Band gaps of crystals that contain nitrogen

For 12 crystals that contain nitrogen, band gaps were calculated with vdW-DF-cx, using SIESTA. The results are tabulated below. These calculations start from structures relaxed with LDA. Mean atomic mass is not a calculated result. It follows from the formula.

```
crystal	structure	band gap (eV)	mean atomic mass (u)
Al5InN6	R3	3.23	27.8
AlGa3AsPN2	Cm	0.00	46.3
Si3N4	P31c	4.61	20.0
Ge4SN4O	Cm	2.73	39.5
YAl5N6	R3	3.41	25.7
WMoN2	P3m1	0.00	77.0
ScAlN2	R3m	2.99	25.0
Al5GaN6	R3	4.04	24.1
Hf2CN	R-3m	0.00	95.7
TaNO	P2_1/c	1.83	70.3
TaNbN2	P-6m2	0.00	75.5
Al2B3P3N2	Cm	0.00	20.7
```

As a rule, the band gap is smaller in crystals whose mean atomic mass is higher. Al5InN6 and Al2B3P3N2 go against this tendency. Al5InN6 has the higher mean atomic mass (27.8 u against 20.7 u), yet its band gap is larger: 3.23 eV against 0.00 eV.